The table below lists the substitution energy, gap between filled and empty levels and distance to the site's neighbours of 9 calcium-doped crystals, all calculated with PBEsol in VASP 6.6.1.

| crystal | crystal structure | defect | substitution energy (eV) | gap between filled and empty levels (eV) | mean distance to neighbours (Å) |
|---|---|---|---|---|---|
| CsRbInAgBr6 | F-43m | Ca-doped, cell of 40 atoms | -4.20 | 0.0 | 2.78 |
| Cu2ZnSnS4 | I-42m | Ca-doped, cell of 32 atoms | -1.70 | 0.1 | 2.63 |
| SrHfC3N6 | R3 | Ca-doped, cell of 44 atoms | 0.10 | 3.5 | 2.49 |
| Sr2PH | P3m1 | Ca-doped, cell of 36 atoms | 0.16 | 1.5 | 2.88 |
| BaTiO3 | P4mm | Ca-doped, cell of 40 atoms | 0.30 | 1.9 | 2.79 |
| KMgP | Cmme | Ca-doped, −4.5% biaxial strain in the (110) plane, cell of 24 atoms | 0.56 | 0.0 | 3.42 |
| Ba3SrNb2O9 | P-3m1 | Ca-doped, cell of 30 atoms | 0.90 | 2.9 | 2.88 |
| YSb | zinc blende | Ca-doped, cell of 32 atoms | 0.93 | 0.0 | 3.11 |
| Y2Sc2AlN5 | R3m | Ca-doped, cell of 30 atoms | 2.41 | 0.0 | 2.42 |

The 3 crystals that contain strontium have a mean gap between filled and empty levels of 2.6 eV, compared with 0.3 eV for the others. No clear relation between the gap between filled and empty levels and the substitution energy is apparent in this table.